Consider 9 crystals of space group Fm-3m. For each of them, formation energy, minimum direct gap and mean nearest-neighbour distance were calculated with PW91, using VASP, and the results are collected in the table.

```json
[
  {"crystal": "ScTaPb2O6", "formation energy (eV/atom)": -2.46, "minimum direct gap (eV)": 2.585, "mean nearest-neighbour distance (Å)": 2.19},
  {"crystal": "K2YAuCl6", "formation energy (eV/atom)": -1.71, "minimum direct gap (eV)": 2.528, "mean nearest-neighbour distance (Å)": 2.87},
  {"crystal": "Ca2TiSiO6", "formation energy (eV/atom)": -3.09, "minimum direct gap (eV)": 2.409, "mean nearest-neighbour distance (Å)": 1.98},
  {"crystal": "Ba2TiSiO6", "formation energy (eV/atom)": -2.95, "minimum direct gap (eV)": 2.232, "mean nearest-neighbour distance (Å)": 2.07},
  {"crystal": "TaTlPb2O6", "formation energy (eV/atom)": -1.61, "minimum direct gap (eV)": 2.080, "mean nearest-neighbour distance (Å)": 2.21},
  {"crystal": "SrCaSn2O6", "formation energy (eV/atom)": -2.23, "minimum direct gap (eV)": 1.200, "mean nearest-neighbour distance (Å)": 2.21},
  {"crystal": "SrSn2PbO6", "formation energy (eV/atom)": -1.87, "minimum direct gap (eV)": 1.083, "mean nearest-neighbour distance (Å)": 2.23},
  {"crystal": "TaPb2BiO6", "formation energy (eV/atom)": -1.72, "minimum direct gap (eV)": 0.981, "mean nearest-neighbour distance (Å)": 2.23},
  {"crystal": "TiCd2SiO6", "formation energy (eV/atom)": -2.07, "minimum direct gap (eV)": 0.510, "mean nearest-neighbour distance (Å)": 1.98}
]
```

The formation energy ranges from -3.09 eV/atom for Ca2TiSiO6 up to -1.61 eV/atom for TaTlPb2O6. Next, set formation energy against mean nearest-neighbour distance. On the whole, the crystals with a higher formation energy are those with a larger mean nearest-neighbour distance.

TaTlPb2O6 runs against this trend. Its formation energy is higher than that of SrSn2PbO6 (-1.61 eV/atom against -1.87 eV/atom), yet its mean nearest-neighbour distance is smaller (2.21 Å against 2.23 Å). For K2YAuCl6 the formation energy is -1.71 eV/atom, for TaPb2BiO6 it is -1.72 eV/atom, nearly equal. Their mean nearest-neighbour distance, however, is 2.87 Å and 2.23 Å respectively.